Table of density and volume per atom for crystals with the rock-salt structure that contain antimony

For 8 crystals with the rock-salt structure that contain antimony, density and volume per atom were calculated with PBEsol using VASP and are tabulated below. Mean atomic masses follow from the formulas, not from the calculations.

```json
[
  {"crystal": "SbAs", "mean atomic mass (u)": 98, "density (g/cm³)": 6.8, "volume per atom (Å³)": 23.97},
  {"crystal": "SnSb", "mean atomic mass (u)": 120, "density (g/cm³)": 7.1, "volume per atom (Å³)": 28.22},
  {"crystal": "InSb", "mean atomic mass (u)": 118, "density (g/cm³)": 7.1, "volume per atom (Å³)": 27.52},
  {"crystal": "GaSb", "mean atomic mass (u)": 96, "density (g/cm³)": 6.8, "volume per atom (Å³)": 23.21},
  {"crystal": "PtSb", "mean atomic mass (u)": 158, "density (g/cm³)": 12.9, "volume per atom (Å³)": 20.44},
  {"crystal": "MnSb", "mean atomic mass (u)": 88, "density (g/cm³)": 7.2, "volume per atom (Å³)": 20.45},
  {"crystal": "TaSb", "mean atomic mass (u)": 151, "density (g/cm³)": 11.5, "volume per atom (Å³)": 21.87},
  {"crystal": "LaSb", "mean atomic mass (u)": 130, "density (g/cm³)": 6.4, "volume per atom (Å³)": 33.57}
]
```

On the whole, the volume per atom is smaller where the density is higher. Compared with SbAs, SnSb has the higher density (7.1 g/cm³ against 6.8 g/cm³), yet its volume per atom of 28.22 Å³ is larger than the 23.97 Å³ of SbAs. SnSb has the larger volume per atom yet is denser than SbAs, because its atoms are heavier on average: 120 u against 98 u. PtSb has the highest density (12.9 g/cm³), LaSb the lowest density (6.4 g/cm³).